Each row is one of 9 films that contain indium, and the columns give its band gap and ionisation energy as calculated with HSE03 using VASP 6.6.1. All structures had first been relaxed with a separate method, PBEsol.

```
crystal,crystal structure,film,band gap (eV),ionisation energy (eV)
AlGaInP3(11-20),P3m1,5.9 Å,1.0,5.8
AlIn2Sb2As(11-20),P3m1,6.6 Å,0.6,5.1
GaIn2As3(100),I-4m2,6.3 Å,0.6,5.1
InAs(110),–,"9 Å, As at the surface",1.4,5.2
In3AsP2(11-20),P3m1,10.5 Å,1.4,5.4
Al4InP5(11-20),R3m,7.8 Å,1.9,6.0
Sc2AlIn3N6(010),–,"10 Å, N at the surface",1.1,4.3
Al3InN4(010),Cm,8.0 Å,2.5,6.0
GaIn2AsP2(11-20),P3m1,8.2 Å,1.7,5.4
```

The 4 crystals that contain phosphorus have a mean ionisation energy of 5.7 eV, the others one of 5.1 eV. Where the band gap is larger, the ionisation energy is usually higher too. Not every pair follows this. For InAs(110) and AlGaInP3(11-20) the band gap is 1.4 eV and 1.0 eV, and the ionisation energy is 5.2 eV and 5.8 eV, so InAs(110) has the larger band gap but the lower ionisation energy.